The following table gives surface energy and mean nearest-neighbour distance for 12 films that contain copper. The values were obtained with PET-OMat-S, as implemented in UPET.

| crystal | crystal structure | film | surface energy (J/m²) | mean nearest-neighbour distance (Å) |
|---|---|---|---|---|
| TiCu(001) | P4/nmm | 11.7 Å | 2.4 | 2.586 |
| MgAl2Cu(001) | Cmcm | 14.2 Å | 1.4 | 2.540 |
| Cu2SnTe3(010) | Imm2 | 6.4 Å | 0.3 | 2.577 |
| Al5Ni3Cu2(110) | P4/mmm | 6.2 Å | 1.3 | 2.484 |
| CoCu5Pt(010) | Cm | 6.5 Å | 1.7 | 2.462 |
| Al2CoCu(100) | Pmn2_1 | 8.3 Å | 1.4 | 2.453 |
| CoNi2Cu2(110) | I4/mmm | 3.5 Å | 2.0 | 2.386 |
| Ni2Cu5(100) | C2/m | 4.1 Å | 1.9 | 2.439 |
| CoCuGe2(100) | Pmn2_1 | 3.5 Å | 1.1 | 2.372 |
| CuPt(110) | P4/mmm | 3.9 Å | 1.8 | 2.616 |
| CoNiCu(11-20) | P3m1 | 6.3 Å | 2.2 | 2.396 |
| Al5FeCu4(010) | C2/m | 8.0 Å | 1.4 | 2.468 |

In this table, the surface energy and the mean nearest-neighbour distance show no clear relation. Of the crystals listed, TiCu(001) has the highest surface energy (2.4 J/m²) and Cu2SnTe3(010) the lowest (0.3 J/m²).